# Computed maximum shift of a host atom and outward shift of the neighbours for aluminium vacancies in crystals that contain nitrogen

Below are the maximum shift of a host atom and outward shift of the neighbours for 6 aluminium vacancies in crystals that contain nitrogen. I computed every value with LDA in Quantum ESPRESSO.

| crystal | crystal structure | defect | max. shift of a host atom (Å) | mean outward shift of neighbours (Å) |
|---|---|---|---|---|
| Al2Ga2PN3 | Pmm2 | Al vacancy (next to 2 N), cell of 31 atoms | 0.50 | 0.23 |
| ScAlN2 | P-6m2 | Al vacancy, cell of 47 atoms | 0.42 | 0.33 |
| Ga3AlN4 | Cmm2 | Al vacancy, +1% biaxial strain in the (110) plane, cell of 31 atoms | 0.26 | 0.24 |
| GaAl3N4 | P3m1 | Al vacancy (site 1 of 3), cell of 31 atoms | 0.22 | 0.21 |
| ScAlInN3 | P3m1 | Al vacancy, cell of 23 atoms | 0.17 | 0.14 |
| AlBN2 | P-4m2 | Al vacancy, −1.2% biaxial strain in the (001) plane, cell of 63 atoms | 0.16 | 0.01 |

The outward shift of the neighbours of the Al vacancy in ScAlN2, 0.33 Å, is the largest outward shift of the neighbours here, while that of the Al vacancy in AlBN2, 0.01 Å, is the smallest outward shift of the neighbours. The outward shift of the neighbours and the maximum shift of a host atom tend to rise together in this table, although a few rows break the pattern. One exception is the Al vacancy in ScAlN2: its outward shift of the neighbours is larger than that of the Al vacancy in Al2Ga2PN3 (0.33 Å against 0.23 Å), yet its maximum shift of a host atom is smaller (0.42 Å against 0.50 Å).